## Crystals of four elements: calculated volume per atom and formation energy

This screening covered 14 crystals of four elements. Their volume per atom and formation energy were computed with LAK in VASP and are collected in the table. Unlike the other columns, the mean atomic mass comes from the formula alone, not from the calculations.

\begin{tabular}{lrrr}
\hline
crystal & mean atomic mass (u) & volume per atom (Å³) & formation energy (eV/atom) \\
\hline
YScH6O6 (P-6) & 16.85 & 8.229 & -2.088 \\
CdMoSiO6 (P312) & 36.94 & 11.516 & -2.218 \\
SrBIF4 (F-43m) & 43.05 & 17.783 & -2.991 \\
K2BaGeO4 (I-4) & 44.02 & 20.404 & -2.186 \\
TiNb2AlC2 (P6\_3/mmc) & 47.45 & 13.473 & -0.713 \\
HfCdMoO6 (P312) & 53.65 & 13.070 & -2.575 \\
PbBIF4 (F-43m) & 60.13 & 17.407 & -2.463 \\
Ti3Fe6Sn2C (P-3m1) & 60.68 & 12.762 & 0.571 \\
Ag6SbAsO8 (P23) & 60.74 & 15.849 & -0.906 \\
AlGaSbAs (P3m1) & 73.35 & 27.324 & -0.323 \\
Si3Ge5SnPb (Cm) & 77.33 & 25.664 & 0.136 \\
GaInSbAs (R3m) & 95.31 & 30.369 & -0.379 \\
CdHgSeS (Pmm2) & 106.01 & 28.979 & -0.470 \\
CdPbSeS (Pmm2) & 107.66 & 33.641 & -0.678 \\
\hline
\end{tabular}

Ti3Fe6Sn2C has the highest formation energy in the set, at 0.571 eV/atom, while the lowest formation energy belongs to SrBIF4, at −2.991 eV/atom. There is a general trend for the mean atomic mass and the formation energy to rise together, although it does not hold for every crystal. CdPbSeS goes against the trend when set beside Ti3Fe6Sn2C. Its mean atomic mass is higher, 107.66 u against 60.68 u, while its formation energy is lower, −0.678 eV/atom against 0.571 eV/atom. The same kind of exception appears for HfCdMoO6 and YScH6O6. With 53.65 u, HfCdMoO6 has a higher mean atomic mass than YScH6O6, which has 16.85 u. Even so, the formation energy of HfCdMoO6 (−2.575 eV/atom) is lower than that of YScH6O6 (−2.088 eV/atom). Averaged over the 5 crystals that contain oxygen, the formation energy is −1.995 eV/atom. For the remaining crystals the mean is −0.812 eV/atom. Although the mean atomic mass of PbBIF4 (60.13 u) is close to that of Ag6SbAsO8 (60.74 u), their formation energy differs clearly, at −2.463 eV/atom and −0.906 eV/atom.